# Calculated mean nearest-neighbour distance, bulk modulus and elastic constant C11 of crystals of two elements

This table holds the mean nearest-neighbour distance, bulk modulus and elastic constant C11 for 8 crystals of two elements. None of it is measured: the numbers were computed with SOGGA, using VASP.

| crystal | structure | mean nearest-neighbour distance (Å) | bulk modulus (GPa) | C11 (GPa) |
|---|---|---|---|---|
| PtPb2 | fluorite | 2.890 | 87.88 | 128.2 |
| InAs | rock salt | 2.812 | 76.32 | 162.5 |
| Nb3W | Fm-3m | 2.794 | 219.11 | 326.5 |
| ZrSe | NiAs type | 2.717 | 134.99 | 193.0 |
| InP | rock salt | 2.715 | 89.63 | 181.1 |
| HfSe | NiAs type | 2.692 | 144.73 | 225.6 |
| MnSe | NiAs type | 2.568 | 47.82 | 83.8 |
| NiSe | NiAs type | 2.453 | 144.60 | 198.7 |

- There is a rough trend in the table: a higher elastic constant C11 mostly comes with a higher bulk modulus.
- For InAs and PtPb2 the rule breaks down. The elastic constant C11 is 162.5 GPa for InAs and 128.2 GPa for PtPb2, while the bulk modulus is 76.32 GPa for InAs and 87.88 GPa for PtPb2, so the bulk modulus of InAs is lower.
- No crystal in the table has an elastic constant C11 above that of Nb3W (326.5 GPa) or below that of MnSe (83.8 GPa).